## The minimum direct gap, electron affinity and ionisation energy of films that contain sulfur

Set out below are the minimum direct gap, electron affinity and ionisation energy of 8 films that contain sulfur. Every value was calculated with CP2K, using PBEsol. The calculations start from structures that had been relaxed with PBE.

```
crystal           crystal structure                   film  minimum direct gap (eV)  electron affinity (eV)  ionisation energy (eV)
Si2SO3(0001)                      –  7 Å, S at the surface                      2.7                   4.426                     7.1
HfPbS3(010)                    Pnma                  3.8 Å                      2.3                   4.341                     6.6
MgZn4S5(11-20)                    –  8 Å, S at the surface                      2.5                   3.644                     6.2
TaTlS3(010)                    Pnma                  7.1 Å                      2.0                   3.920                     5.9
MgZnCd2S2O2(110)               Amm2                  8.7 Å                      1.2                   4.427                     5.6
CdHgTeS(11-20)                 P3m1                  4.5 Å                      1.9                   3.569                     5.5
MgPbSeS(11-20)                  R3m                  6.1 Å                      0.7                   3.828                     4.5
NaBiSeS(100)                 Pmn2_1                  8.4 Å                      0.6                   3.915                     4.5
```

There is a general tendency for the ionisation energy to be higher in those crystals whose minimum direct gap is larger. Compare MgZn4S5(11-20) with HfPbS3(010): the minimum direct gap is larger for MgZn4S5(11-20) (2.5 eV, against 2.3 eV), whereas the ionisation energy is lower (6.2 eV, against 6.6 eV). Of the crystals in the table, Si2SO3(0001) has the largest minimum direct gap, at 2.7 eV, and NaBiSeS(100) the smallest, at 0.6 eV.